Calculated values of mean nearest-neighbour distance and formation energy are given for 13 crystals that contain germanium. All calculations were carried out in MACE 0.3.16 at the MACE-MPA-0 level.

```
crystal,structure,mean nearest-neighbour distance (Å),formation energy (eV/atom)
ZnSi2GeN4,I-4,1.87,-0.51
Ga2Ge2O7,Fd-3m,1.93,-1.68
GeSnO4,Pmmm,1.97,-1.73
Zr2HfGeO8,Pmm2,2.02,-2.98
CaGe2PbO6,P4/mmm,2.08,-1.88
TaSi3Ge4,P-4m2,2.42,0.30
PdPtSiGe,Cm,2.47,-0.55
MgCdGe2As4,I-4,2.52,-0.18
Ta10SiGe5,Fmm2,2.62,-0.41
Nb6GaGe,Pm-3,2.65,-0.26
Ge2SnAs,Pmm2,2.79,0.17
GeSn2Pb2,R3m,2.79,0.17
GeSb2Te4,R-3m,3.00,-0.03
```

For most crystals in the table, a higher formation energy is accompanied by a larger mean nearest-neighbour distance. Against this tendency, the mean nearest-neighbour distance of ZnSi2GeN4 (1.87 Å) is smaller than that of CaGe2PbO6 (2.08 Å), even though the formation energy of ZnSi2GeN4 (-0.51 eV/atom) is higher than that of CaGe2PbO6 (-1.88 eV/atom). An additional exception is observed when TaSi3Ge4 is compared with Nb6GaGe. The formation energy of TaSi3Ge4 is higher (0.30 eV/atom against -0.26 eV/atom), whereas its mean nearest-neighbour distance (2.42 Å) is smaller than that of Nb6GaGe (2.65 Å). Of all entries, GeSb2Te4 has the largest mean nearest-neighbour distance, at 3.00 Å, and ZnSi2GeN4 the smallest, at 1.87 Å.